### Calculated band gaps of crystals that contain iodine

Below are band gaps of 11 crystals that contain iodine, calculated with LDA using Quantum ESPRESSO 7.5. The calculations start from structures already relaxed with r2SCAN. The mean atomic mass is not a calculated result. It follows from the formula.

```
crystal,structure,band gap (eV),mean atomic mass (u)
KIO3,R3m,2.48,42.8
Li2ICl,P4/mmm,4.36,44.1
NaSr2SiI,P4mm,0.00,70.6
NaGeI3,R3m,1.05,95.3
KCdI3,cubic perovskite,0.00,106.4
RbGeI3,R3m,0.90,107.8
CsGeI3,Pnma,2.09,117.2
Cs2TeI6,Fm-3m,1.21,128.3
KTlPb2I6,C2/m,2.06,141.9
KTlPb2I6,Amm2,2.12,141.9
TlPbI3,Cmcm,1.95,158.5
```

Across these crystals, knowing the band gap says little about the mean atomic mass.